Table of net spin moment per atom and volume per atom for crystals that contain manganese

The table below covers 11 crystals that contain manganese. For each one it gives the net spin moment per atom and volume per atom as I computed them with AM05 in Quantum ESPRESSO.

| crystal | net moment per atom (μB) | volume per atom (Å³) |
|---|---|---|
| Mn4N (Pm-3m) | 0.3 | 9.96 |
| MnNi3 (Cu3Au type) | 1.1 | 10.62 |
| Mn3InC (Pm-3m) | 0.8 | 11.43 |
| MnZn (CsCl type) | 1.4 | 12.56 |
| NbMn2Al (Heusler) | 0.5 | 12.98 |
| Ba2MnWO6 (Fm-3m) | 0.5 | 13.64 |
| MnPd (CsCl type) | 2.2 | 14.40 |
| MnPt3 (Cu3Au type) | 1.0 | 14.41 |
| MnAu (CsCl type) | 0.0 | 15.38 |
| MnHg (CsCl type) | 1.8 | 16.89 |
| MnTe (NiAs type) | 0.0 | 21.62 |

As far as I can tell, the volume per atom doesn't follow the net spin moment per atom here, in either direction.